The table lists the mean nearest-neighbour distance and lattice parameter c of 13 crystals with the rutile structure that contain oxygen, calculated with CHGNet 0.3.0 in the chgnet package. Of the quantities in the table, the mean atomic mass alone is fixed by the formula and is not a calculated result.

| crystal | mean nearest-neighbour distance (Å) | c (Å) | mean atomic mass (u) |
|---|---|---|---|
| SiO2 | 1.779 | 2.698 | 20.03 |
| TiO2 | 1.965 | 2.967 | 26.62 |
| GeO2 | 1.899 | 2.906 | 34.88 |
| NbO2 | 2.017 | 2.928 | 41.63 |
| MoO2 | 2.028 | 3.231 | 42.65 |
| RuO2 | 1.969 | 3.163 | 44.36 |
| PdO2 | 2.020 | 3.223 | 46.14 |
| SnO2 | 2.090 | 3.233 | 50.24 |
| CeO2 | 2.243 | 3.641 | 57.37 |
| HfO2 | 2.097 | 3.221 | 70.16 |
| TaO2 | 2.018 | 2.865 | 70.98 |
| IrO2 | 1.983 | 3.198 | 74.74 |
| PbO2 | 2.206 | 3.428 | 79.73 |

A larger lattice parameter c is, for most entries, accompanied by a larger mean nearest-neighbour distance. One exception concerns TiO2 and TaO2. The lattice parameter c is larger for TiO2 (2.967 Å) than for TaO2 (2.865 Å), whereas the mean nearest-neighbour distance is smaller for TiO2 (1.965 Å) than for TaO2 (2.018 Å).